This table collects the calculated refractive index, lattice parameter c and maximum zone-centre phonon frequency without LO shift of 6 crystals of space group P4_2/mnm that contain oxygen. VASP 6.6.1 serves for all calculations, which use LDA.

| crystal | long-wavelength refractive index | c (Å) | max. phonon at Γ, no LO shift (cm⁻¹) |
|---|---|---|---|
| TiO2 | 2.83 | 2.92 | 816.0 |
| HfO2 | 2.18 | 3.18 | 817.9 |
| GeO2 | 2.07 | 2.87 | 841.4 |
| SiO2 | 1.85 | 2.67 | 943.6 |
| BeO | 1.74 | 2.67 | 988.9 |
| MgO | 1.70 | 3.25 | 624.4 |

Of all entries, BeO shows the highest maximum zone-centre phonon frequency without LO shift, at 988.9 cm⁻¹, while MgO shows the lowest maximum zone-centre phonon frequency without LO shift, at 624.4 cm⁻¹. A higher maximum zone-centre phonon frequency without LO shift mostly goes with a smaller lattice parameter c in this set. The trend does not hold for HfO2 and TiO2. Although the maximum zone-centre phonon frequency without LO shift of HfO2 is higher (817.9 cm⁻¹ against 816.0 cm⁻¹), its lattice parameter c is larger (3.18 Å against 2.92 Å).